Table of mean nearest-neighbour distance and density for crystals of two elements

For 12 crystals of two elements, the mean nearest-neighbour distance and density were calculated with r2SCAN in VASP and collected in the table below. Unlike the other columns, the mean atomic mass was derived from the formula rather than calculated.

<table>
<tr><th>crystal</th><th>structure</th><th>mean nearest-neighbour distance (Å)</th><th>mean atomic mass (u)</th><th>density (g/cm³)</th></tr>
<tr><td>CoPt3</td><td>Cu3Au type</td><td>2.732</td><td>161.0</td><td>18.552</td></tr>
<tr><td>B13N2</td><td>R-3m</td><td>1.598</td><td>11.2</td><td>2.605</td></tr>
<tr><td>TeSe3</td><td>Cmmm</td><td>2.834</td><td>91.1</td><td>6.108</td></tr>
<tr><td>CsZn2</td><td>cubic Laves</td><td>3.349</td><td>87.9</td><td>4.876</td></tr>
<tr><td>TbAs</td><td>rock salt</td><td>2.924</td><td>116.9</td><td>7.764</td></tr>
<tr><td>MoB4</td><td>Immm</td><td>1.861</td><td>27.8</td><td>5.432</td></tr>
<tr><td>Zn3As2</td><td>Ia-3</td><td>2.449</td><td>69.2</td><td>5.651</td></tr>
<tr><td>Si3Ge</td><td>Cm</td><td>2.352</td><td>39.2</td><td>3.023</td></tr>
<tr><td>WMo3</td><td>P2/m</td><td>2.731</td><td>117.9</td><td>12.419</td></tr>
<tr><td>Hg3Sb</td><td>Pmmm</td><td>2.990</td><td>180.9</td><td>11.200</td></tr>
<tr><td>SiSn</td><td>Pnnm</td><td>2.468</td><td>73.4</td><td>4.518</td></tr>
<tr><td>Al3Pt2</td><td>P-3m1</td><td>2.511</td><td>94.2</td><td>9.826</td></tr>
</table>

CsZn2 showed the largest mean nearest-neighbour distance in the table (3.349 Å), while the smallest mean nearest-neighbour distance, 1.598 Å, was found for B13N2. The crystals with the higher mean atomic mass generally also had the larger mean nearest-neighbour distance. Compared with CsZn2, CoPt3 had a higher mean atomic mass, 161.0 u against 87.9 u, but a smaller mean nearest-neighbour distance, 2.732 Å against 3.349 Å, contrary to the tendency.